**Calculated bulk modulus, elastic constant C13, Young's modulus and transverse speed of sound of crystals that contain oxygen**

For 16 crystals that contain oxygen, the table reports the bulk modulus, elastic constant C13, Young's modulus and transverse speed of sound as calculated with MACE-MPA-0+D3(BJ) in MACE 0.3.16.

```
crystal        structure  bulk modulus (GPa)  C13 (GPa)  Young's modulus (GPa)  transverse speed of sound (km/s)
Rb3AuO2             R-3c                  29       21.7                   25.9                             1.336
Sc2CdSnO6          P-3m1                  91       79.8                   61.6                             2.059
GeO2              P3_121                  47       29.8                   70.1                             2.582
CaZn3O4             R-3m                 160      107.6                  147.3                             3.084
BaSr2Si6N2O12        P-3                  71       29.9                   94.7                             3.104
ScIn3O6               R3                 163      110.0                  174.9                             3.230
BaTiO3               R3m                 119       39.8                  163.2                             3.296
GaInO3               R3c                 171      103.0                  195.8                             3.296
InPO4           I4_1/amd                 160      145.8                  165.1                             3.465
LuSc2AlO6          P-6m2                 168      107.2                  178.2                             3.531
BaTiSO2           P4/mmm                 122       49.8                  170.8                             3.610
Cs2TaNbO6         P4/mmm                 170       93.6                  270.2                             3.838
Y2ScAlO6           P-6m2                 157      123.0                  177.7                             3.877
AlInO3               R32                 194      116.6                  233.1                             3.892
ScGaO3               R-3                 189      119.6                  202.5                             3.915
YAlO3                R32                 181      122.2                  205.8                             4.074
```

The table places InPO4 at the top in elastic constant C13 with 145.8 GPa and Rb3AuO2 at the bottom with 21.7 GPa. Crystals with a higher elastic constant C13 tend to have a higher bulk modulus as well, though not in every case. Y2ScAlO6 runs against this trend. Its elastic constant C13 is higher than that of GaInO3 (123.0 GPa against 103.0 GPa), yet its bulk modulus is lower (157 GPa against 171 GPa). Likewise, InPO4 has a higher elastic constant C13 than AlInO3 (145.8 GPa against 116.6 GPa) and still a lower bulk modulus (160 GPa against 194 GPa). The 3 crystals that contain barium have a mean elastic constant C13 of 39.8 GPa, the others a mean of 98.5 GPa.